### Point defects in crystals that contain manganese: computed distance to the site's neighbours and density of states near the Fermi level

The table below covers 16 point defects in crystals that contain manganese. Its columns give the distance to the site's neighbours and density of states near the Fermi level. None of these values was measured. They come from PBE calculations in Quantum ESPRESSO.

| crystal | crystal structure | defect | mean distance to neighbours (Å) | DOS within 0.4 eV of the Fermi level (states/eV per atom) |
|---|---|---|---|---|
| Mn2Co3Ni3 | P-4m2 | 16.7% Zn | 2.549 | 1.22 |
| Mn2FeCo | P4mm | 25% Ni | 2.480 | 1.11 |
| MnIr | P4/mmm | Ti-doped, cell of 32 atoms | 2.703 | 1.04 |
| LaMnSi | P4/nmm | 25% In | 2.680 | 1.01 |
| Mn3Co3Si2 | R-3m | 16.7% Cu | 2.464 | 0.96 |
| MnNi3 | Cu3Au type | Fe-doped, cell of 32 atoms | 2.505 | 0.95 |
| V2Mn | CdI2 type | Ti-doped, cell of 27 atoms | 2.744 | 0.92 |
| Mn2P | P-62m | 16.7% B | 2.289 | 0.83 |
| MnCrSb2 | P-3m1 | 25% V | 2.778 | 0.67 |
| MnNiGe | P6_3/mmc | 25% Al, −2% biaxial strain in the (0001) plane | 2.311 | 0.66 |
| MnZn | CsCl type | Au-doped, cell of 32 atoms | 2.684 | 0.59 |
| VMn | CsCl type | 25% Mo | 2.541 | 0.57 |
| Mn2BiSb | P-6m2 | 25% Pb | 2.831 | 0.56 |
| MnNi2Sb | Heusler | 25% Li | 2.675 | 0.45 |
| MnPtSb | half-Heusler | Pb-doped, cell of 24 atoms | 2.772 | 0.35 |
| MnZn5O6 | P3m1 | 20% Ga | 1.987 | 0.10 |

Sort the crystals by the distance to the site's neighbours, and the density of states near the Fermi level shows no clear pattern. The highest density of states near the Fermi level belongs to Mn2Co3Ni3 with 16.7% Zn (1.22 states/eV per atom). The lowest density of states near the Fermi level belongs to MnZn5O6 with 20% Ga (0.10 states/eV per atom).